The calculations cover 17 films with (11-20) faces that contain carbon. They were run with LDA in VASP 6.6.1. The table collects the resulting density of states near the Fermi level and work function. The crystal structures were relaxed beforehand with r2SCAN.

```
crystal,crystal structure,film,DOS within 0.2 eV of the Fermi level (states/eV per atom),work function (eV)
Y2C(11-20),R-3m,5.3 Å,1.226,3.1
NbVC(11-20),P3m1,6.0 Å,1.002,3.7
HfWC(11-20),P3m1,7.7 Å,0.711,3.8
Nb2PC(11-20),P6_3/mmc,8.2 Å,0.648,4.4
NbWCN(11-20),P3m1,8.7 Å,0.518,4.6
MoSiC2(11-20),R3m,9.3 Å,0.460,4.8
TiMoC2(11-20),R-3m,9.1 Å,0.455,4.3
Zr2CN(11-20),R-3m,9.8 Å,0.425,3.4
TiNbC2(11-20),R-3m,9.3 Å,0.381,4.2
Ge5C(11-20),P3m1,5.7 Å,0.374,4.9
ZrTa2C3(11-20),P-3m1,9.6 Å,0.360,4.0
TaSi2C3(11-20),P3m1,8.5 Å,0.358,4.6
Si3Ge3Sn2C2(11-20),R3m,7.5 Å,0.281,4.7
LiMoC2(11-20),R-3m,6.1 Å,0.256,4.9
Si3Ge4C(11-20),P3m1,5.6 Å,0.250,4.9
Si3Ge2C(11-20),P3m1,7.3 Å,0.189,4.9
Si4C(11-20),R3m,7.0 Å,0.173,5.1
```

The range of the density of states near the Fermi level runs from 0.173 states/eV per atom for Si4C(11-20) to 1.226 states/eV per atom for Y2C(11-20). The density of states near the Fermi level and the work function tend to move in opposite directions. A higher density of states near the Fermi level mostly comes with a smaller work function. MoSiC2(11-20) and ZrTa2C3(11-20) do not fit the tendency. MoSiC2(11-20) has a higher density of states near the Fermi level (0.460 states/eV per atom, against 0.360 states/eV per atom for ZrTa2C3(11-20)). Its work function is larger all the same (4.8 eV, against 4.0 eV). Among the crystals that contain silicon, 6 in all, the mean density of states near the Fermi level is 0.285 states/eV per atom. Among the remaining ones it is 0.578 states/eV per atom.